The table below lists the defect formation energy and outward shift of the neighbours of 10 sulfur vacancies, calculated with SevenNet-0+D3(BJ) in SevenNet.

| crystal | crystal structure | defect | defect formation energy (eV) | mean outward shift of neighbours (Å) |
|---|---|---|---|---|
| Hg2SO4 | P2/c | S vacancy, cell of 27 atoms | 7.8 | -0.512 |
| Zr2SeS3 | P3m1 | S vacancy (site 2 of 3), cell of 23 atoms | 3.0 | 0.125 |
| Ga3InSe2S2 | P3m1 | S vacancy (next to 3 Ga), cell of 31 atoms | 2.5 | -0.083 |
| HfSeS | P3m1 | S vacancy, +1.5% biaxial strain in the (0001) plane, cell of 26 atoms | 3.3 | 0.322 |
| ZrHf3S8 | P-3m1 | S vacancy (site 2 of 4), cell of 35 atoms | 3.3 | 0.211 |
| HfS2 | CdI2 type | S vacancy, +1.5% biaxial strain in the (0001) plane, cell of 26 atoms | 0.4 | 0.295 |
| La3AgGeS7 | P6_3 | S vacancy (site 3 of 3), cell of 23 atoms | 1.9 | -0.385 |
| TiS3 | – | S vacancy (3-fold site), sheet, cell of 31 atoms | 0.6 | -1.007 |
| W4Se3S5 | Pm | S vacancy (site 2 of 5), cell of 23 atoms | 3.8 | -0.081 |
| Ga3InSe3S | P3m1 | S vacancy, +2% biaxial strain in the (0001) plane, cell of 31 atoms | 2.4 | -0.052 |

The defect formation energy ranged from 0.4 eV for the S vacancy in HfS2 to 7.8 eV for the S vacancy in Hg2SO4. Across these crystals, the defect formation energy gave no useful indication of the outward shift of the neighbours. The defects were treated as neutral. Energies were referenced to exchange of atoms with the pure elements.